Debye temperature and Young's modulus of crystals of space group P-43m

Listed here are 17 crystals of space group P-43m with their Debye temperature and Young's modulus. The values come from calculations with PBEsol, run in VASP.

| crystal | elastic Debye temperature (K) | Young's modulus (GPa) |
|---|---|---|
| Nb4Co4Si3Ge | 533.99 | 285.86 |
| Be4SO3 | 1023.48 | 278.00 |
| Ga4P3N | 453.49 | 145.36 |
| Lu3YPt4Sb4 | 254.38 | 139.71 |
| MgBe3Se4 | 364.16 | 88.35 |
| Si3Sb4 | 241.32 | 61.31 |
| TaAu3S4 | 189.96 | 53.65 |
| Mg4Ag4Sb3As | 203.99 | 48.77 |
| MgCd3S4 | 237.04 | 48.00 |
| Mg4Ag4SbAs3 | 201.28 | 44.15 |
| ZnHg3Te4 | 150.76 | 41.64 |
| Hg4TeS3 | 148.82 | 38.15 |
| Hg4Te3S | 127.49 | 31.59 |
| Rb4MoS4 | 167.28 | 21.50 |
| Na3CaBiSe4 | 138.35 | 17.58 |
| Hg3PbSe4 | 96.30 | 17.21 |
| CuAg3Br4 | 112.48 | 15.51 |

Of the crystals listed, Be4SO3 has the highest Debye temperature, 1023.48 K, and Hg3PbSe4 the lowest, 96.30 K. In most cases, a crystal whose Debye temperature is higher also has a higher Young's modulus. MgCd3S4 runs against this tendency: its Debye temperature of 237.04 K is higher than that of TaAu3S4 (189.96 K), yet its Young's modulus, 48.00 GPa, is lower than the 53.65 GPa of TaAu3S4.